Antimony-doped crystals that contain selenium, distance to the site's neighbours, change in volume per atom and substitution energy

This entry collects distance to the site's neighbours, change in volume per atom and substitution energy of 12 antimony-doped crystals that contain selenium. We calculated everything with MACE-MPA-0, using MACE.

| crystal | crystal structure | defect | mean distance to neighbours (Å) | change in volume (%) | substitution energy (eV) |
|---|---|---|---|---|---|
| Zn3CdSeS3 | Cm | Sb-doped, +1.6% biaxial strain in the (001) plane, cell of 32 atoms | 2.574 | 0.719 | 2.162 |
| ZnCd6Se3S4 | R3m | Sb-doped, cell of 42 atoms | 2.766 | 1.706 | 1.790 |
| Cd2SeS | P3m1 | Sb-doped, cell of 36 atoms | 2.775 | 1.202 | 1.780 |
| Ga2TeSe2 | I4_1md | Sb-doped, cell of 30 atoms | 2.680 | 1.986 | 1.617 |
| InCuSe2 | I-42d | Sb-doped, cell of 32 atoms | 2.655 | 1.291 | 1.122 |
| Ag2HgSiSe2S2 | C2 | Sb-doped, cell of 32 atoms | 2.559 | 1.032 | 1.052 |
| Cd5Hg2Te6Se | Imm2 | Sb-doped, cell of 28 atoms | 2.813 | -0.152 | 1.024 |
| CdHg3Te2Se2 | Cmm2 | Sb-doped, cell of 32 atoms | 2.791 | -0.218 | 0.865 |
| GeSnTeSe | R3m | Sb-doped, cell of 28 atoms | 2.782 | -0.865 | 0.743 |
| SnPbSe2 | R-3m | Sb-doped, cell of 28 atoms | 2.934 | 0.176 | 0.668 |
| FeSe2 | Pnnm | Sb-doped, cell of 24 atoms | 2.521 | 2.034 | 0.567 |
| BiSeI | Pnma | Sb-doped, cell of 24 atoms | 2.965 | -0.106 | 0.310 |

The change in volume per atom of Sb-doped FeSe2 is largest in the table at 2.034 %, while that of Sb-doped GeSnTeSe is smallest at -0.865 %. There is a general tendency for a larger distance to the site's neighbours to come with a smaller change in volume per atom. Sb-doped ZnCd6Se3S4 and Sb-doped Zn3CdSeS3 don't fit this. The distance to the site's neighbours of Sb-doped ZnCd6Se3S4 is larger (2.766 Å vs. 2.574 Å), but its change in volume per atom of 1.706 % is larger than the 0.719 % of Sb-doped Zn3CdSeS3. The defects are neutral, and their energies are for atoms exchanged with the pure elements.